For 17 crystals that contain tin we calculated the volume per atom and formation energy with PBE, running VASP 6.6.1, and the results are summarised below. The mean atomic mass is not a calculated result but follows from the formula.

| crystal | mean atomic mass (u) | volume per atom (Å³) | formation energy (eV/atom) |
|---|---|---|---|
| GeSn (I-4m2) | 96 | 23.83 | 0.16 |
| GeSn (P2/c) | 96 | 23.90 | 0.16 |
| Si2GeSn3 (Imm2) | 81 | 28.54 | 0.13 |
| CdSnP2 (R3m) | 73 | 26.51 | −0.04 |
| MgCu4Sn (F-43m) | 66 | 14.83 | −0.13 |
| Ge2Sn2Te3Se (P4/mmm) | 106 | 28.94 | −0.18 |
| InNi2Sn (Pmm2) | 88 | 17.46 | −0.21 |
| V2Rh3Sn2As (Pbam) | 90 | 15.98 | −0.26 |
| NdNi5Sn (P6_3/mmc) | 79 | 14.73 | −0.33 |
| BaNi2Sn2 (P2_1/m) | 98 | 22.34 | −0.38 |
| LiOsSn2O6 (Fm-3m) | 53 | 12.29 | −1.13 |
| Cs2SnI4Cl2 (I4/mmm) | 107 | 44.75 | −1.20 |
| SrSnSe2 (Imma) | 91 | 29.86 | −1.23 |
| Rb2Sn2O5 (P4/mmm) | 54 | 16.96 | −1.45 |
| Mg3Cd3Sn2O8 (Pmm2) | 48 | 13.16 | −1.50 |
| SrSnO3 (I4/mcm) | 51 | 13.76 | −2.21 |
| BaSrHfSnO6 (I-4) | 62 | 14.25 | −2.81 |

At the top end, Cs2SnI4Cl2 reaches a volume per atom of 44.75 Å³, and at the bottom end LiOsSn2O6 has 12.29 Å³. On the whole, the volume per atom is larger where the mean atomic mass is higher.

One exception is V2Rh3Sn2As, whose mean atomic mass of 90 u is higher than the 73 u of CdSnP2, whilst its volume per atom, 15.98 Å³, is smaller than 26.51 Å³. The 5 crystals that contain oxygen have a mean volume per atom of 14.08 Å³, against 24.31 Å³ for the rest. V2Rh3Sn2As and SrSnSe2 have nearly the same mean atomic mass (90 u and 91 u) but clearly different volumes per atom (15.98 Å³ and 29.86 Å³). Some of these crystals exist only on paper, and calculations of this sort do not show which of them can be made.